Computed lattice parameter c, volume per atom and density of crystals of space group R3

The following table gives the lattice parameter c, volume per atom and density of 7 crystals of space group R3. The values are results of Stillinger-Weber calculations carried out in LAMMPS 22 Jul 2025. Only the mean atomic mass is not a computed value. It is given by the formula of each crystal.

```
crystal    c (Å)  mean atomic mass (u)  volume per atom (Å³)  density (g/cm³)
ZnCd5Te6  22.217                   116                  33.0             5.84
Cd6TeSe5  21.201                   100                  28.7             5.78
ZnCd5Se6  20.737                    92                  26.8             5.68
Zn6TeSe5  19.932                    76                  23.8             5.32
ZnCd5S6   19.979                    68                  24.0             4.74
Zn3TeS2   19.606                    65                  22.9             4.68
Zn2CdS3   19.155                    57                  21.4             4.38
```

Without exception, a crystal that ranks higher in volume per atom also ranks higher in lattice parameter c. No crystal in the table exceeds ZnCd5Te6 in lattice parameter c (22.217 Å), and none falls below Zn2CdS3 (19.155 Å). A mean lattice parameter c of 19.580 Å is found for the 3 crystals that contain sulfur, and of 21.022 Å for the rest. Down the group the lattice parameter c rises at each step: ZnCd5S6 19.979 Å, ZnCd5Se6 20.737 Å, ZnCd5Te6 22.217 Å.